Listed below are the calculated minimum optical phonon frequency and Young's modulus of 13 crystals that contain selenium. The calculations were done with LDA in CP2K.

```
crystal    structure  min. optical phonon at Γ (cm⁻¹)  Young's modulus (GPa)
As4Te4SeS       P2/m                               54                     64
GaSe           P-6m2                               13                     47
GeSnTeSe         R3m                               73                     75
Ge4TeSe3         R3m                               58                     81
TiSnSe4         P2/m                               52                     48
Cd4TeSeS2       P3m1                               24                     43
SnPbSeS          R3m                               23                     91
In2TeSe          R3m                               36                     38
Al2Ge2Se5      P-3m1                              −39                     55
Ge2SeS        P4/mmm                             −120                    131
Ga4TeSe2S        R3m                               21                     50
GaIn2Se3        C2/m                               35                     49
CdHgSeS         Pmm2                               29                     44
```

The highest Young's modulus in the table belongs to Ge2SeS, with 131 GPa, and the lowest Young's modulus to In2TeSe, with 38 GPa. For these crystals, the minimum optical phonon frequency and the Young's modulus appear to vary independently of each other. If the table is split into the 4 crystals that contain germanium and the others, the mean Young's modulus is 86 GPa for the first group and 53 GPa for the second. A negative frequency in this table is to be read as an imaginary one. This indicates that the structure, as given, is not a stable form.